Band gap, electron affinity and ionisation energy of films that contain nitrogen

The table below lists the band gap, electron affinity and ionisation energy of 9 films that contain nitrogen. I calculated all values with PBE in CP2K 2026.2. Before these calculations, I relaxed the crystal structures with a different method, PBEsol.

| crystal | crystal structure | film | band gap (eV) | electron affinity (eV) | ionisation energy (eV) |
|---|---|---|---|---|---|
| AlIn2N3(010) | Imm2 | 15.2 Å | 0.6 | 4.5 | 5.090 |
| YNbSN2(11-20) | P-6m2 | 5.5 Å | 1.1 | 4.3 | 5.424 |
| Si15Sb2N18(0001) | – | 7 Å, Sb at the surface | 1.6 | 3.8 | 5.303 |
| Al2Ga3P4N(11-20) | R3m | 3.7 Å | 2.3 | 3.6 | 5.933 |
| GaAl3N4(100) | Pmn2_1 | 4.7 Å | 1.9 | 3.6 | 5.444 |
| ScAl2InN4(11-20) | P3m1 | 6.6 Å | 1.6 | 3.3 | 4.822 |
| Y2ScInN4(11-20) | R-3m | 5.0 Å | 0.3 | 2.9 | 3.280 |
| Y2ScGaN4(11-20) | R3m | 8.2 Å | 0.7 | 2.4 | 3.111 |
| Y3AlN4(11-20) | R-3m | 8.3 Å | 0.5 | 2.4 | 2.903 |

The largest band gap in the table belongs to Al2Ga3P4N(11-20) (2.3 eV), the smallest to Y2ScInN4(11-20) (0.3 eV). Crystals with a higher ionisation energy mostly have a larger band gap as well. Compare YNbSN2(11-20) with ScAl2InN4(11-20): with ionisation energy values of 5.424 eV and 4.822 eV, the ionisation energy of YNbSN2(11-20) is higher. Its band gap, however, is smaller, at 1.1 eV against 1.6 eV. A mean band gap of 0.7 eV holds for the 4 crystals that contain yttrium, and one of 1.6 eV for all others.